**Computed volume per atom, elastic constant C33 and elastic constant C13 for crystals of space group R3m**

The table below lists the volume per atom, elastic constant C33 and elastic constant C13 of 9 crystals of space group R3m, all calculated with SevenNet-0+D3(BJ) in SevenNet.

```
crystal     volume per atom (Å³)  C33 (GPa)  C13 (GPa)
InTe                        35.4      33.01       11.2
GaInTeSe                    29.3      46.47       16.9
Zn5Hg2Te6S                  28.7      78.54       36.1
Mg2Zn5Te6S                  28.2      76.07       32.1
NaBiAsBr                    27.9      41.13       19.9
Zn2PI                       25.7      41.12       11.4
Mg2PBr                      25.7       6.76       16.1
Zn5Te2Se2S                  24.1      97.74       41.7
Al2SeS                      22.7      31.34       −1.8
```

- Looking down the volume per atom column, the largest value belongs to InTe (35.4 Å³) and the smallest to Al2SeS (22.7 Å³).
- For these crystals, the elastic constant C33 and the volume per atom appear to vary independently of each other.
- Taking the 5 crystals that contain tellurium on their own, their volume per atom averages 29.1 Å³. For the remaining crystals the mean is 25.5 Å³.

Calculations of this kind do not tell us whether all of these crystals can actually be made. Some of them exist only on paper.